Films that contain nitrogen, calculated minimum direct gap, ionisation energy and electron affinity

The table lists minimum direct gap, ionisation energy and electron affinity for 18 films that contain nitrogen, calculated with PBE in VASP 6.6.1. All crystal structures had first been relaxed with PBEsol.

| crystal | crystal structure | film | minimum direct gap (eV) | ionisation energy (eV) | electron affinity (eV) |
|---|---|---|---|---|---|
| BN(11-20) | wurtzite | 5.1 Å | 3.92 | 6.556 | 2.63 |
| Si2N2O(010) | Cmc2_1 | 8.3 Å | 3.12 | 6.536 | 3.51 |
| GaAlN2(010) | Pmc2_1 | 10.9 Å | 2.38 | 5.808 | 3.53 |
| AlN(110) | zinc blende | 6.2 Å | 2.69 | 5.737 | 3.27 |
| Al2GaInN4(010) | Cm | 8.1 Å | 1.46 | 5.452 | 3.99 |
| Al3InN4(11-20) | P3m1 | 8.0 Å | 1.42 | 5.307 | 3.89 |
| B2PN(11-20) | P3m1 | 5.8 Å | 1.08 | 5.270 | 4.41 |
| Si15Sb2N18(0001) | – | 7 Å, Sb at the surface | 1.54 | 5.208 | 3.70 |
| InAlN2(11-20) | R3m | 9.9 Å | 1.05 | 5.175 | 4.24 |
| InN(110) | zinc blende | 8.8 Å | 0.52 | 5.174 | 4.71 |
| MgSiN2(110) | I-42d | 4.9 Å | 2.23 | 4.990 | 2.99 |
| SrZnNF(100) | P4/nmm | 7.3 Å | 1.05 | 4.552 | 3.51 |
| ScAlN2(11-20) | P3m1 | 10.0 Å | 2.24 | 4.259 | 2.06 |
| ScInN2(11-20) | R-3m | 9.8 Å | 0.47 | 4.202 | 3.73 |
| ScAlInN3(11-20) | P3m1 | 9.4 Å | 0.38 | 4.169 | 3.79 |
| Sc3In2N5(110) | C2/m | 9.1 Å | 0.74 | 3.970 | 3.23 |
| ScIn2N3(110) | – | 11 Å, Sc at the surface | 0.70 | 3.473 | 2.84 |
| BaHfN2(11-20) | R3m | 7.3 Å | 0.57 | 2.928 | 2.38 |

- Crystals with a larger minimum direct gap mostly have a higher ionisation energy as well.
- ScAlN2(11-20) and B2PN(11-20) break the pattern. The minimum direct gap of ScAlN2(11-20) is larger (2.24 eV against 1.08 eV), but its ionisation energy is lower (4.259 eV against 5.270 eV).
- MgSiN2(110) likewise runs against the trend. Its minimum direct gap of 2.23 eV is larger than the 1.42 eV of Al3InN4(11-20), while its ionisation energy of 4.990 eV is lower than the 5.307 eV of Al3InN4(11-20).
- The largest minimum direct gap belongs to BN(11-20) (3.92 eV), the smallest to ScAlInN3(11-20) (0.38 eV).
- Averaged over the 8 crystals that contain indium, the minimum direct gap is 0.84 eV. Over the remaining crystals it is 2.08 eV.